## Minimum direct gap, formation energy and lattice parameter a for a set of crystals of space group R-3 that contain oxygen

Each row is one of 10 crystals of space group R-3 that contain oxygen. The columns give the minimum direct gap, formation energy and lattice parameter a. These were calculated in the unnamed code with r2SCAN+D3(BJ).

| crystal | minimum direct gap (eV) | formation energy (eV/atom) | a (Å) |
|---|---|---|---|
| ZnGeO3 | 3.4 | -1.79 | 4.95 |
| LiSbO3 | 4.1 | -1.87 | 5.19 |
| GaInO3 | 2.7 | -1.97 | 5.21 |
| HfCdO3 | 3.8 | -2.78 | 5.51 |
| LiNbO3 | 4.4 | -2.78 | 5.19 |
| HfZnO3 | 4.9 | -2.85 | 5.32 |
| La2MgGeO6 | 5.0 | -3.18 | 5.50 |
| MgHfO3 | 5.6 | -3.45 | 5.29 |
| La2MgSiO6 | 4.6 | -3.51 | 5.38 |
| La2MgTiO6 | 3.8 | -3.61 | 5.57 |

The lattice parameter a and the formation energy tend to move in opposite directions. A larger lattice parameter a mostly goes with a lower formation energy. The tendency does not hold for HfCdO3 and MgHfO3. The lattice parameter a of HfCdO3 is larger (5.51 Å, against 5.29 Å for MgHfO3). Its formation energy is higher (-2.78 eV/atom, against -3.45 eV/atom). The lattice parameter a of GaInO3 is 5.21 Å, that of LiNbO3 is 5.19 Å. These are almost equal. The formation energy, however, is -1.97 eV/atom for GaInO3 and -2.78 eV/atom for LiNbO3. Calculations like these cannot tell whether every crystal here can be made. Some are known only on paper.